Calculated outward shift of the neighbours, gap between filled and empty levels and defect formation energy of sulfur vacancies

Listed are 13 sulfur vacancies with their outward shift of the neighbours, gap between filled and empty levels and defect formation energy, as calculated with r2SCAN+D3(BJ) in VASP.

```json
[
  {"crystal": "BiSBr", "crystal structure": "Pnma", "defect": "S vacancy, cell of 23 atoms", "mean outward shift of neighbours (Å)": -0.178, "gap between filled and empty levels (eV)": 1.819, "defect formation energy (eV)": 1.80},
  {"crystal": "Hg2SO4", "crystal structure": "P2/c", "defect": "S vacancy, cell of 27 atoms", "mean outward shift of neighbours (Å)": -0.630, "gap between filled and empty levels (eV)": 0.865, "defect formation energy (eV)": 9.10},
  {"crystal": "W2Se3S", "crystal structure": "C2/m", "defect": "S vacancy, cell of 23 atoms", "mean outward shift of neighbours (Å)": -0.056, "gap between filled and empty levels (eV)": 0.643, "defect formation energy (eV)": 3.76},
  {"crystal": "W4SeS7", "crystal structure": "Cm", "defect": "S vacancy (site 5 of 7), cell of 23 atoms", "mean outward shift of neighbours (Å)": -0.046, "gap between filled and empty levels (eV)": 0.632, "defect formation energy (eV)": 3.50},
  {"crystal": "Ga4Se3S", "crystal structure": "P3m1", "defect": "S vacancy, cell of 31 atoms", "mean outward shift of neighbours (Å)": -0.107, "gap between filled and empty levels (eV)": 0.502, "defect formation energy (eV)": 3.68},
  {"crystal": "PtS2", "crystal structure": "CdI2 type", "defect": "S vacancy, cell of 26 atoms", "mean outward shift of neighbours (Å)": -0.019, "gap between filled and empty levels (eV)": 0.254, "defect formation energy (eV)": 2.29},
  {"crystal": "PtSnSe2S2", "crystal structure": "P3m1", "defect": "S vacancy (next to 3 Pt), cell of 23 atoms", "mean outward shift of neighbours (Å)": 0.062, "gap between filled and empty levels (eV)": 0.140, "defect formation energy (eV)": 2.32},
  {"crystal": "Bi2Sb2Te3S3", "crystal structure": "R3m", "defect": "S vacancy (site 1 of 3), cell of 29 atoms", "mean outward shift of neighbours (Å)": -0.098, "gap between filled and empty levels (eV)": 0.134, "defect formation energy (eV)": 2.07},
  {"crystal": "Hf3TiS8", "crystal structure": "P2/m", "defect": "S vacancy (site 2 of 3), cell of 23 atoms", "mean outward shift of neighbours (Å)": 0.357, "gap between filled and empty levels (eV)": 0.096, "defect formation energy (eV)": 3.19},
  {"crystal": "Mo4Se5S3", "crystal structure": "P3m1", "defect": "S vacancy (site 3 of 3), cell of 35 atoms", "mean outward shift of neighbours (Å)": 0.017, "gap between filled and empty levels (eV)": 0.000, "defect formation energy (eV)": 3.55},
  {"crystal": "Mo2TeS3", "crystal structure": "P3m1", "defect": "S vacancy (site 3 of 3), cell of 23 atoms", "mean outward shift of neighbours (Å)": -0.030, "gap between filled and empty levels (eV)": 0.000, "defect formation energy (eV)": 3.50},
  {"crystal": "Mo4Te3S5", "crystal structure": "Cm", "defect": "S vacancy (site 5 of 5), cell of 23 atoms", "mean outward shift of neighbours (Å)": -0.016, "gap between filled and empty levels (eV)": 0.000, "defect formation energy (eV)": 3.45},
  {"crystal": "ZrHf3Se3S5", "crystal structure": "Pm", "defect": "S vacancy (site 4 of 5), cell of 35 atoms", "mean outward shift of neighbours (Å)": 0.365, "gap between filled and empty levels (eV)": 0.000, "defect formation energy (eV)": 4.12}
]
```

The 3 crystals that contain molybdenum have a mean gap between filled and empty levels of 0.000 eV, the others one of 0.508 eV. A larger outward shift of the neighbours tends to go with a smaller gap between filled and empty levels. The S vacancy in PtSnSe2S2 departs from this: its outward shift of the neighbours is larger than that of the S vacancy in Mo2TeS3 (0.062 Å against −0.030 Å), yet its gap between filled and empty levels is larger (0.140 eV against 0.000 eV). A second deviation occurs between the S vacancy in Hf3TiS8 and the S vacancy in Mo4Te3S5, where the larger outward shift of the neighbours belongs to the S vacancy in Hf3TiS8 (0.357 Å against −0.016 Å) but the gap between filled and empty levels of the S vacancy in Hf3TiS8, 0.096 eV, is larger than that of the S vacancy in Mo4Te3S5, 0.000 eV.